Using Quantum ESPRESSO 7.5 with PBEsol, I obtained the density, formation energy and mean nearest-neighbour distance of 10 crystals of space group I-42m, listed in the table below. The mean atomic mass follows from the formula alone and is not a result of the calculations.

```
crystal,density (g/cm³),formation energy (eV/atom),mean nearest-neighbour distance (Å),mean atomic mass (u)
Zn2GaCuS4,4.363,-0.719,2.284,49.0
Rb2KTaO8,4.518,-1.488,1.854,43.2
KScNb2O6,5.083,-2.621,2.098,36.6
AlGaIn2Sb4,5.340,-0.087,2.705,101.7
NaScRu2O6,5.590,-1.651,2.002,36.6
KScRu2O6,5.678,-1.646,2.026,38.2
RbScRu2O6,6.221,-1.588,2.043,42.9
La4MnFeCo2Si4,6.468,-0.647,2.538,74.7
ZrHfNb2O8,7.601,-2.984,2.050,48.6
W3P,16.797,-0.189,2.455,145.6
```

AlGaIn2Sb4 has the highest formation energy in the table, at -0.087 eV/atom, while the lowest formation energy, -2.984 eV/atom, belongs to ZrHfNb2O8. There is a general tendency for the formation energy to be higher when the mean atomic mass is higher. The tendency does not hold for ZrHfNb2O8 and KScRu2O6. The mean atomic mass of ZrHfNb2O8 is higher (48.6 u, against 38.2 u for KScRu2O6). Its formation energy is lower (-2.984 eV/atom, against -1.646 eV/atom). The formation energy rises steadily as one element is replaced by the next heavier member of its group (NaScRu2O6 -1.651 eV/atom, KScRu2O6 -1.646 eV/atom, RbScRu2O6 -1.588 eV/atom). Averaged over the 6 crystals that contain oxygen, the formation energy is -1.996 eV/atom. For the remaining crystals, the mean is -0.410 eV/atom.